## Crystals with the rutile structure compared by volume per atom, density of states near the Fermi level and lattice parameter c

The table below gives the calculated volume per atom, density of states near the Fermi level and lattice parameter c of 18 crystals with the rutile structure, obtained with PBEsol in the unnamed plane-wave code.

\begin{tabular}{lrrr}
\hline
crystal & volume per atom (Å³) & DOS within 0.2 eV of the Fermi level (states/eV per atom) & c (Å) \\
\hline
RhSe2 & 20.14 & 1.1 & 3.876 \\
IrS2 & 17.23 & 0.9 & 3.687 \\
OsS2 & 17.06 & 0.3 & 3.669 \\
RuS2 & 16.89 & 0.4 & 3.634 \\
TiSe2 & 21.86 & 0.2 & 3.464 \\
TiS2 & 18.92 & 0.1 & 3.338 \\
VSe2 & 19.53 & 0.9 & 3.287 \\
Zr2N & 15.73 & 0.5 & 3.273 \\
Hf2N & 15.08 & 0.4 & 3.228 \\
OsO2 & 10.52 & 0.5 & 3.181 \\
VS2 & 16.69 & 0.8 & 3.127 \\
RhO2 & 10.24 & 0.6 & 3.078 \\
Ti2N & 12.03 & 0.5 & 3.003 \\
Mo2N & 12.14 & 0.7 & 2.916 \\
NbO2 & 11.65 & 0.5 & 2.885 \\
MnO2 & 9.15 & 0.2 & 2.842 \\
W2N & 12.31 & 0.6 & 2.841 \\
VO2 & 9.61 & 0.5 & 2.802 \\
\hline
\end{tabular}

At the top end, TiSe2 reaches a volume per atom of 21.86 Å³, and at the bottom end MnO2 has 9.15 Å³. On the whole, the lattice parameter c is larger where the volume per atom is larger. Not every pair fits. W2N has a volume per atom of 12.31 Å³ and RhO2 one of 10.24 Å³, yet the lattice parameter c of W2N (2.841 Å) is smaller than that of RhO2 (3.078 Å). The tendency also fails for TiSe2 and IrS2, where TiSe2 has the larger volume per atom, at 21.86 Å³ against 17.23 Å³, while its lattice parameter c of 3.464 Å is smaller than the 3.687 Å of IrS2. Down the group the volume per atom climbs steadily: VO2 9.61 Å³, VS2 16.69 Å³, VSe2 19.53 Å³. Splitting the table, the 3 crystals that contain selenium give a mean volume per atom of 20.51 Å³, the remainder 13.68 Å³.